How crystals of space group P-6m2 compare in maximum atomic spin moments

For 13 crystals of space group P-6m2, we calculated the maximum atomic spin moments with r2SCAN, using VASP 6.6.1, and gathered the results in the table. The atomic positions and cell shapes come from an earlier relaxation with PBEsol. Unlike the other properties, the mean atomic mass needs no calculation beyond simple arithmetic, since it comes straight from the formula. Not all of these crystals are necessarily real. Calculations of this kind do not show which ones can be made, and a few exist only on paper.

| crystal | mean atomic mass (u) | max. spin moment of an atom (μB) |
|---|---|---|
| FeCN2 | 24.0 | 3.5 |
| BaSrMn2O6 | 43.1 | 2.8 |
| Al2Co3Ni3 | 50.9 | 1.6 |
| FeCo7 | 58.5 | 2.8 |
| Mn2CoNiGe2 | 62.1 | 3.4 |
| YFeNi4 | 63.3 | 2.9 |
| GdYN2 | 68.5 | 6.8 |
| Co2NiRu | 69.4 | 1.8 |
| Mn3In | 69.9 | 3.4 |
| La2Zn2CoNi7 | 73.2 | 1.5 |
| Fe2SbSe | 78.1 | 2.3 |
| Mn4Te3Se | 85.2 | 4.1 |
| YGaRu3Bi | 111.8 | 0.6 |

Knowing the maximum atomic spin moment of a crystal here tells you little about its mean atomic mass. Of all the crystals here, GdYN2 has the largest maximum atomic spin moment (6.8 μB) and YGaRu3Bi the smallest (0.6 μB).